Overview of the calculated degree of spin polarisation near the Fermi level and maximum atomic spin moment of crystals that contain magnesium

The table collects the calculated degree of spin polarisation near the Fermi level and maximum atomic spin moment of 6 crystals that contain magnesium, obtained with LAK as implemented in VASP. The calculations were carried out on structures that had already been relaxed with PBEsol. The mean atomic mass listed in the table is obtained from the formula alone, not from the calculations.

| crystal | structure | degree of spin polarisation (%) | max. spin moment of an atom (μB) | mean atomic mass (u) |
|---|---|---|---|---|
| LaMg2Mn | P4/mmm | 5.2 | 4.05 | 60.6 |
| MgFeO2 | P4/mmm | 56.4 | 3.33 | 28.0 |
| MgFeO3 | R-3 | 100.0 | 1.79 | 25.6 |
| Mg4VN4 | P-43m | 100.0 | 1.13 | 22.7 |
| MgCoO3 | cubic perovskite | 76.0 | 2.08 | 26.2 |
| Mg4OsN4 | P-43m | 18.6 | 0.77 | 38.2 |

When the table is divided into the 3 crystals that contain oxygen and the others, mean degrees of spin polarisation near the Fermi level of 77.5 % and 41.3 % are found, respectively. In most cases, the degree of spin polarisation near the Fermi level is lower where the mean atomic mass is higher.